### Results for crystals of space group Pnnm: density, lattice parameter b and lattice parameter c

This memo covers 8 crystals of space group Pnnm. For each one the table gives density, lattice parameter b and lattice parameter c, as calculated with revPBE in SIESTA.

| crystal | density (g/cm³) | b (Å) | c (Å) |
|---|---|---|---|
| CuS2 | 4.09 | 5.91 | 3.6847 |
| NiP2 | 4.68 | 5.53 | 3.5016 |
| RuS2 | 5.76 | 5.71 | 3.6111 |
| NiAs2 | 6.65 | 5.90 | 3.6119 |
| NiSb2 | 7.50 | 6.44 | 3.9213 |
| PtS2 | 7.73 | 5.61 | 3.6937 |
| IrS2 | 8.30 | 5.70 | 3.6440 |
| NiPb2 | 10.51 | 6.61 | 3.5625 |

The highest density in the table belongs to NiPb2, at 10.51 g/cm³, and the lowest to CuS2, at 4.09 g/cm³. There is no obvious pattern connecting density with lattice parameter b in the table. The series NiP2 4.68 g/cm³, NiAs2 6.65 g/cm³, NiSb2 7.50 g/cm³ swaps one element for the next one down its group, and the density goes up each time.